Calculated values of elastic constant C11 and mean nearest-neighbour distance for 10 crystals of space group P4/mmm that contain sulfur are given below. All runs used PBEsol in VASP.

```
crystal	C11 (GPa)	mean nearest-neighbour distance (Å)
CaYPS	143.1	2.80
Ge2SeS	134.2	2.73
Ge4Se3S	132.6	2.72
CaYSbS	104.8	2.95
HgPbS2	98.4	2.83
CdHgS2	122.1	2.72
Mg5ZnS6	154.6	2.55
Sn2SeS	98.2	2.93
MgHgS2	128.8	2.68
TlCu4S3	92.0	2.42
```

No clear relation between the elastic constant C11 and the mean nearest-neighbour distance was seen in this table.